The following table reports the lattice parameter c, minimum direct gap, density and mean nearest-neighbour distance of 8 crystals of space group I-42m that contain sulfur. All values were computed at the HSE06 level with VASP.

| crystal | c (Å) | minimum direct gap (eV) | density (g/cm³) | mean nearest-neighbour distance (Å) |
|---|---|---|---|---|
| Mg2ScCuS4 | 11.374 | 3.460 | 2.69 | 2.400 |
| Li2CdSnS4 | 11.337 | 3.054 | 3.41 | 2.427 |
| Mg2InCuS4 | 11.201 | 2.494 | 3.33 | 2.400 |
| Cu2ZnSnS4 | 10.934 | 1.317 | 4.54 | 2.339 |
| Mg2GaAuS4 | 10.840 | 2.649 | 4.21 | 2.355 |
| Mg2GaAgS4 | 10.774 | 3.354 | 3.32 | 2.361 |
| TiCu2HgS4 | 10.733 | 1.487 | 5.12 | 2.324 |
| NaAlHg2S4 | 10.544 | 2.080 | 4.94 | 2.392 |

The lattice parameter c is largest for Mg2ScCuS4 (11.374 Å) and smallest for NaAlHg2S4 (10.544 Å). For most of the crystals, a higher density goes together with a smaller lattice parameter c. Not all crystals follow this pattern. The density is higher for Li2CdSnS4 (3.41 g/cm³) than for Mg2GaAgS4 (3.32 g/cm³), whereas the lattice parameter c of Li2CdSnS4 (11.337 Å) is larger than that of Mg2GaAgS4 (10.774 Å).